## Computed substitution energy, distance to the site's neighbours and change in volume per atom of arsenic-doped crystals that contain sulfur

This table holds calculated substitution energy, distance to the site's neighbours and change in volume per atom for 17 arsenic-doped crystals that contain sulfur. The calculations used PBEsol and were run in VASP.

| crystal | crystal structure | defect | substitution energy (eV) | mean distance to neighbours (Å) | change in volume (%) |
|---|---|---|---|---|---|
| Na4CaCS | P-6m2 | As-doped, cell of 28 atoms | 2.3 | 2.9047 | 1.595 |
| PbSnS2 | Pmmm | As-doped, cell of 24 atoms | 1.1 | 2.8882 | −0.277 |
| Cd2SeS | R-3m | As-doped, cell of 28 atoms | 1.8 | 2.7500 | 0.799 |
| Sn2SeS3 | Imm2 | As-doped, cell of 24 atoms | 1.7 | 2.7291 | 0.061 |
| Ni3Pb2S2 | R-3m | As-doped, cell of 28 atoms | 0.5 | 2.6935 | −2.092 |
| Cd3SeS2 | P3m1 | As-doped, cell of 24 atoms | 2.2 | 2.5837 | 0.900 |
| Mg6SeS5 | P3m1 | As-doped, cell of 48 atoms | 2.8 | 2.5760 | 0.152 |
| Hg4Te3S | P-43m | As-doped, cell of 32 atoms | 0.8 | 2.5700 | −1.654 |
| Cd2HgTe2S | P3m1 | As-doped, cell of 24 atoms | 0.8 | 2.5589 | −2.421 |
| CdHgTeS | R3m | As-doped, cell of 28 atoms | 1.1 | 2.5569 | −1.836 |
| Hg2TeS | R3m | As-doped, cell of 28 atoms | 0.7 | 2.5522 | −1.891 |
| Cd4TeS3 | P3m1 | As-doped, cell of 32 atoms | 1.7 | 2.5415 | 0.259 |
| ZnCd2HgSe3S | Pm | As-doped, cell of 32 atoms | 1.6 | 2.5216 | −0.341 |
| Al2CuS2O2 | Imma | As-doped, cell of 28 atoms | 2.0 | 2.4441 | 1.140 |
| Zn3CdTeS3 | P3m1 | As-doped, cell of 32 atoms | 0.6 | 2.3882 | −2.011 |
| Cu3SbS4 | I-42m | As-doped, cell of 32 atoms | 0.2 | 2.3217 | −1.345 |
| Be5SO4 | R3m | As-doped, cell of 40 atoms | 2.6 | 2.0813 | 0.247 |

- The substitution energy is highest for As-doped Mg6SeS5 (2.8 eV) and lowest for As-doped Cu3SbS4 (0.2 eV).
- The change in volume per atom and the substitution energy tend to move together in this set: crystals with a larger change in volume per atom usually have a higher substitution energy.
- Against this trend, As-doped Cu3SbS4 has a substitution energy of 0.2 eV, which is lower than the 0.8 eV of As-doped Cd2HgTe2S, although its change in volume per atom of −1.345 % is larger than the −2.421 % of As-doped Cd2HgTe2S.
- I found a further exception in As-doped Al2CuS2O2 and As-doped Mg6SeS5. The change in volume per atom of As-doped Al2CuS2O2 is larger (1.140 % versus 0.152 % for As-doped Mg6SeS5), but its substitution energy is lower than that of As-doped Mg6SeS5 (2.0 eV versus 2.8 eV).
- The mean substitution energy is 2.0 eV for the 5 crystals that contain selenium and 1.2 eV for all other crystals in the table.

Defect energies are for atoms exchanged with the pure elements, and the defects are neutral.